## Table of band gap, electron affinity and ionisation energy: sheets that contain platinum

The table below lists the band gap, electron affinity and ionisation energy of 9 sheets that contain platinum. I calculated all values with HSE06 in VASP 6.6.1. I took the crystal structures from earlier relaxations with PBEsol.

```json
[
  {"crystal": "ZrPtSn2S8", "band gap (eV)": 1.868, "electron affinity (eV)": 5.2, "ionisation energy (eV)": 7.031},
  {"crystal": "Hf2PtSnS8", "band gap (eV)": 1.782, "electron affinity (eV)": 5.0, "ionisation energy (eV)": 6.830},
  {"crystal": "ZrHf2PtS8", "band gap (eV)": 1.703, "electron affinity (eV)": 5.1, "ionisation energy (eV)": 6.766},
  {"crystal": "PtSnS4", "band gap (eV)": 2.167, "electron affinity (eV)": 4.6, "ionisation energy (eV)": 6.745},
  {"crystal": "HfPtS4", "band gap (eV)": 2.116, "electron affinity (eV)": 4.5, "ionisation energy (eV)": 6.612},
  {"crystal": "Hf2Pt2Se3S5", "band gap (eV)": 1.677, "electron affinity (eV)": 4.5, "ionisation energy (eV)": 6.184},
  {"crystal": "Pt3Te2Se4", "band gap (eV)": 1.629, "electron affinity (eV)": 4.1, "ionisation energy (eV)": 5.723},
  {"crystal": "TiPtSe2S2", "band gap (eV)": 0.795, "electron affinity (eV)": 4.9, "ionisation energy (eV)": 5.662},
  {"crystal": "ZrPtSe4", "band gap (eV)": 0.681, "electron affinity (eV)": 4.7, "ionisation energy (eV)": 5.365}
]
```

Among these crystals, the band gap of PtSnS4 is largest, at 2.167 eV, while that of ZrPtSe4 is smallest, at 0.681 eV. In most cases, the crystal with the higher ionisation energy also has the larger band gap.

The tendency does not hold for ZrPtSn2S8 and PtSnS4: although the ionisation energy of ZrPtSn2S8 (7.031 eV) is higher than that of PtSnS4 (6.745 eV), the band gap of ZrPtSn2S8 (1.868 eV) is smaller than that of PtSnS4 (2.167 eV). The same happens for Hf2PtSnS8 and HfPtS4. Of the two, Hf2PtSnS8 has the higher ionisation energy (6.830 eV, compared with 6.612 eV for HfPtS4), and still its band gap, 1.782 eV, is smaller than the 2.116 eV I get for HfPtS4. For Pt3Te2Se4 the ionisation energy is 5.723 eV, for TiPtSe2S2 it is 5.662 eV, nearly the same value. The band gap, in contrast, is 1.629 eV for Pt3Te2Se4 and 0.795 eV for TiPtSe2S2. I average the band gap separately: 1.196 eV for the 4 crystals that contain selenium, and 1.927 eV for the rest.